Calculated minimum direct gap and effective electron mass of crystals that contain indium

Using PBE+D3(BJ) as implemented in CP2K, we computed the minimum direct gap and effective electron mass of 10 crystals that contain indium. The table below summarizes these values. The crystal structures used here had been relaxed beforehand with a different method, r2SCAN. The column for mean atomic mass is derived from each formula and does not depend on the calculations.

```json
[
  {"crystal": "In2Ge2O7", "structure": "Fd-3m", "mean atomic mass (u)": 44.3, "minimum direct gap (eV)": 1.5, "electron mass (mₑ)": 0.188},
  {"crystal": "LiInTe2", "structure": "I-42d", "mean atomic mass (u)": 94.2, "minimum direct gap (eV)": 1.4, "electron mass (mₑ)": 0.172},
  {"crystal": "InF3", "structure": "R-3c", "mean atomic mass (u)": 43.0, "minimum direct gap (eV)": 4.2, "electron mass (mₑ)": 0.498},
  {"crystal": "InBr3", "structure": "R-3c", "mean atomic mass (u)": 88.6, "minimum direct gap (eV)": 1.2, "electron mass (mₑ)": 0.312},
  {"crystal": "InCl3", "structure": "R-3c", "mean atomic mass (u)": 55.3, "minimum direct gap (eV)": 2.0, "electron mass (mₑ)": 0.421},
  {"crystal": "NaSrIn3P4", "structure": "P-43m", "mean atomic mass (u)": 64.3, "minimum direct gap (eV)": 0.3, "electron mass (mₑ)": 0.048},
  {"crystal": "MgAlInO4", "structure": "Imma", "mean atomic mass (u)": 32.9, "minimum direct gap (eV)": 2.7, "electron mass (mₑ)": 0.300},
  {"crystal": "LiInSe2", "structure": "I-42d", "mean atomic mass (u)": 69.9, "minimum direct gap (eV)": 1.6, "electron mass (mₑ)": 0.213},
  {"crystal": "Al2In3Sb5", "structure": "C2", "mean atomic mass (u)": 100.7, "minimum direct gap (eV)": 0.4, "electron mass (mₑ)": 0.025},
  {"crystal": "LiInS2", "structure": "I-42d", "mean atomic mass (u)": 46.5, "minimum direct gap (eV)": 2.2, "electron mass (mₑ)": 0.297}
]
```

The effective electron mass ranges from 0.025 mₑ for Al2In3Sb5 up to 0.498 mₑ for InF3. In general, the minimum direct gap is larger where the effective electron mass is larger, although the trend is not strict. The trend does not hold for InBr3 and LiInSe2. Although the effective electron mass of InBr3, 0.312 mₑ, is larger than that of LiInSe2, 0.213 mₑ, its minimum direct gap is smaller, at 1.2 eV against 1.6 eV. The same kind of exception also appears for InCl3 and MgAlInO4, where the larger effective electron mass belongs to InCl3 (0.421 mₑ against 0.300 mₑ) and yet the minimum direct gap of InCl3 is smaller, at 2.0 eV compared with 2.7 eV for MgAlInO4. In the series InF3 0.498 mₑ, InCl3 0.421 mₑ, InBr3 0.312 mₑ, where one element is replaced by the next one down its group, the effective electron mass falls at each step.